The table lists the density of states near the Fermi level and net spin moment per atom of 7 crystals that contain manganese. All values were calculated with rSCAN in VASP. The atomic positions and cell shapes were taken from a prior LDA relaxation.

```
crystal            DOS within 0.2 eV of the Fermi level (states/eV per atom)  net moment per atom (μB)
MnFe3 (P4/mmm)                                                           0.6                     1.895
Mn2CrAlN (P4/mmm)                                                        0.6                     0.724
ScMn2CrN (P4/mmm)                                                        0.6                     0.786
MnCrGa2 (Heusler)                                                        0.4                     1.157
MnCdTeSe (R-3m)                                                          0.4                     1.034
MnGa2Co (Heusler)                                                        0.4                     1.039
MnHgTeSe (R-3m)                                                          0.3                     0.752
```

Of all crystals listed, MnFe3 has the largest net spin moment per atom (1.895 μB). Mn2CrAlN has the smallest net spin moment per atom (0.724 μB). The data give no sign of a systematic connection between net spin moment per atom and density of states near the Fermi level.